Calculated mean nearest-neighbour distance, effective electron mass, energy above the bulk and effective hole mass for sheets that contain tin

We calculate the mean nearest-neighbour distance, effective electron mass, energy above the bulk and effective hole mass of 6 sheets that contain tin with PBE+D3(BJ) in CP2K 2026.2 and collect the values in the table below.

```
crystal           form  mean nearest-neighbour distance (Å)  electron mass (mₑ)  energy above the bulk (J/m²)  hole mass (mₑ)
GeSnS4        2 layers                                2.469                0.39                          0.38             0.6
GeSn3S8   single layer                                2.529                0.39                          0.39             0.4
SnS2          3 layers                                2.600                0.39                          0.39             1.3
SnSeS         4 layers                                2.659                0.36                          0.41             0.5
GeSn2Se6  single layer                                2.653                0.32                          0.39             0.4
SnSe2         2 layers                                2.747                0.31                          0.39             0.3
```

In most pairs of crystals, the one with the larger effective electron mass has the smaller mean nearest-neighbour distance. SnSeS breaks the pattern relative to GeSn2Se6. Its effective electron mass is larger (0.36 mₑ against 0.32 mₑ), and still its mean nearest-neighbour distance is larger (2.659 Å against 2.653 Å). The mean nearest-neighbour distance peaks at 2.747 Å for SnSe2 and bottoms out at 2.469 Å for GeSnS4.